Calculated surface energy and mean nearest-neighbour distance of films with (0001) faces

MACE-MPA-0 calculations in MACE give the surface energy and mean nearest-neighbour distance of the 17 films with (0001) faces listed here.

<table>
<tr><th>crystal</th><th>crystal structure</th><th>film</th><th>surface energy (J/m²)</th><th>mean nearest-neighbour distance (Å)</th></tr>
<tr><td>W3Mo(0001)</td><td>R-3m</td><td>5.5 Å</td><td>3.69</td><td>2.61</td></tr>
<tr><td>Co3Mo(0001)</td><td>P6_3/mmc</td><td>4.1 Å</td><td>2.41</td><td>2.48</td></tr>
<tr><td>Co(0001)</td><td>P6_3/mmc</td><td>6.1 Å</td><td>2.25</td><td>2.46</td></tr>
<tr><td>Rh3W(0001)</td><td>P6_3/mmc</td><td>4.3 Å</td><td>2.21</td><td>2.58</td></tr>
<tr><td>Fe3Ni2(0001)</td><td>R-3m</td><td>4.1 Å</td><td>2.20</td><td>2.31</td></tr>
<tr><td>SiO2(0001)</td><td>P3_221</td><td>5.4 Å</td><td>2.20</td><td>1.58</td></tr>
<tr><td>NbC(0001)</td><td>P6_3/mmc</td><td>4.4 Å</td><td>2.02</td><td>2.13</td></tr>
<tr><td>Al2O3(0001)</td><td>R-3c</td><td>8.6 Å</td><td>1.56</td><td>1.80</td></tr>
<tr><td>Pd2Rh(0001)</td><td>CdI2 type</td><td>13.5 Å</td><td>1.32</td><td>2.76</td></tr>
<tr><td>Sc2O3(0001)</td><td>R-3c</td><td>7.2 Å</td><td>1.24</td><td>2.04</td></tr>
<tr><td>PaPt3(0001)</td><td>P6_3/mmc</td><td>5.0 Å</td><td>1.24</td><td>2.87</td></tr>
<tr><td>AlGaO3(0001)</td><td>R-3</td><td>13.4 Å</td><td>1.01</td><td>1.88</td></tr>
<tr><td>Ga2O3(0001)</td><td>R-3c</td><td>6.7 Å</td><td>0.90</td><td>1.88</td></tr>
<tr><td>MoSn2(0001)</td><td>P6_222</td><td>4.9 Å</td><td>0.89</td><td>2.83</td></tr>
<tr><td>Gd(0001)</td><td>hcp</td><td>5.8 Å</td><td>0.81</td><td>3.47</td></tr>
<tr><td>Li5Sn2(0001)</td><td>R-3m</td><td>19.8 Å</td><td>0.64</td><td>2.78</td></tr>
<tr><td>ZnSnO3(0001)</td><td>R-3</td><td>14.0 Å</td><td>0.47</td><td>2.02</td></tr>
</table>

The surface energy ranges from 0.47 J/m² for ZnSnO3(0001) to 3.69 J/m² for W3Mo(0001). Sorting by surface energy leaves the mean nearest-neighbour distance without any clear pattern. Rh3W(0001) and SiO2(0001) have nearly the same surface energy, 2.21 J/m² and 2.20 J/m², but clearly different mean nearest-neighbour distances, 2.58 Å and 1.58 Å.